## Density, maximum zone-centre phonon frequency without LO shift and minimum optical phonon frequency across a set of crystals that contain carbon

Below are density, maximum zone-centre phonon frequency without LO shift and minimum optical phonon frequency for 6 crystals that contain carbon. Every value is a calculated result. The calculations used PW91 and were run in SIESTA.

```
crystal,density (g/cm³),"max. phonon at Γ, no LO shift (cm⁻¹)",min. optical phonon at Γ (cm⁻¹)
Ge5C3 (P-43m),5.483,574.7,136.7
Ge2SnC (P-6m2),5.566,597.6,44.5
HfAlC2 (R-3m),8.335,654.4,174.2
TaVC2 (P4/mmm),10.283,675.9,201.6
TiAlWC (R3m),8.123,690.0,149.1
TiWCN (R3m),10.437,691.9,167.6
```

- In this table, a higher density tends to go with a higher maximum zone-centre phonon frequency without LO shift. The tendency has exceptions.
- HfAlC2 and TiAlWC are an example of an exception. Although the density of HfAlC2 is higher, at 8.335 g/cm³ against 8.123 g/cm³, its maximum zone-centre phonon frequency without LO shift is lower, at 654.4 cm⁻¹ against 690.0 cm⁻¹.
- The density is highest for TiWCN (10.437 g/cm³) and lowest for Ge5C3 (5.483 g/cm³).

With PW91, calculated volumes usually come out slightly too large. This makes the densities slightly too low.